Table of ionisation energy and minimum direct gap for films that contain sulfur

We calculated the ionisation energy and minimum direct gap of 9 films that contain sulfur with r2SCAN+D3(BJ). The calculations were run in VASP, and the results are collected in the table below. The crystal structures were relaxed beforehand with PBEsol, a different method from the one used for the values here.

```
crystal          crystal structure                    film  ionisation energy (eV)  minimum direct gap (eV)
Be2Cd3TeS4(100)              I-4m2                   5.8 Å                    4.22                      0.4
Al2CS(11-20)                  P3m1                   8.6 Å                    4.84                      1.7
NaBiS2(11-20)                 R-3m                   8.0 Å                    4.92                      2.3
Bi2SO2(101)                 I4/mmm                   7.3 Å                    5.05                      2.4
BaSeS3(001)                 P2_1/m                   6.8 Å                    5.19                      1.6
CdHgTeS(11-20)                P3m1                   4.4 Å                    5.77                      2.2
Zn2TeS(11-20)                 P3m1                   6.1 Å                    5.85                      2.7
Mg2Si2SO5(100)                   –  12 Å, S at the surface                    6.13                      3.1
ZnS(110)               zinc blende                  15.2 Å                    6.31                      2.9
```

The minimum direct gap ranges from 0.4 eV for Be2Cd3TeS4(100) to 3.1 eV for Mg2Si2SO5(100). Broadly, the ionisation energy follows the minimum direct gap: a larger minimum direct gap mostly goes with a higher ionisation energy.

One exception is NaBiS2(11-20). Its minimum direct gap is larger than that of BaSeS3(001) (2.3 eV against 1.6 eV), yet its ionisation energy is lower (4.92 eV against 5.19 eV). Another case that does not follow the tendency involves Bi2SO2(101) and CdHgTeS(11-20). With 2.4 eV, the minimum direct gap of Bi2SO2(101) is larger than the 2.2 eV of CdHgTeS(11-20), while the ionisation energy of Bi2SO2(101) is lower, 5.05 eV against 5.77 eV.